Here we have 7 crystals of space group P-6m2, and the table gives their formation energy, mean nearest-neighbour distance and density as we calculate them with PBEsol in VASP 6.6.1.

| crystal | formation energy (eV/atom) | mean nearest-neighbour distance (Å) | density (g/cm³) |
|---|---|---|---|
| ScZn2Se3F | -1.32 | 2.486 | 5.97 |
| KIn6Cu4 | -0.02 | 2.756 | 7.31 |
| InCu4Bi | 0.24 | 2.560 | 9.86 |
| Na2BrN | -0.78 | 2.432 | 2.81 |
| Li6SeC | -0.24 | 2.177 | 2.12 |
| Ni6AuHg | 0.12 | 2.496 | 12.61 |
| InAgSn2 | 0.05 | 2.883 | 7.53 |

Of all these crystals, Li6SeC shows the lowest density at 2.12 g/cm³, while Ni6AuHg reaches 12.61 g/cm³, the highest density here. The table shows a clear tendency. Crystals whose formation energy is higher mostly have a density that is higher too. Not every pair follows it. Li6SeC has a formation energy of -0.24 eV/atom and ScZn2Se3F one of -1.32 eV/atom, but the density of Li6SeC is 2.12 g/cm³, which is lower than the 5.97 g/cm³ of ScZn2Se3F.